Calculations with r2SCAN in VASP supply the minimum direct gaps of the 8 crystals of two elements shown below. Structural relaxation preceded these calculations and was carried out with PBE+D3(BJ). The mean atomic mass is not a result of the calculations. It follows directly from the chemical formula.

```
crystal  structure  mean atomic mass (u)  minimum direct gap (eV)
BiI3          C2/m                147.42                      2.6
WSe2      P6_3/mmc                113.93                      1.7
BiBr3         C2/m                112.17                      3.0
PbO           Pbcm                111.60                      2.6
Sb2Se3        C2/m                 96.09                      0.4
BiCl3         C2/m                 78.83                      3.6
Nb2O5         C2/m                 37.97                      3.2
NiO2         Fd-3m                 30.23                      1.5
```

The mean atomic mass and the minimum direct gap do not appear to be related in any systematic way here.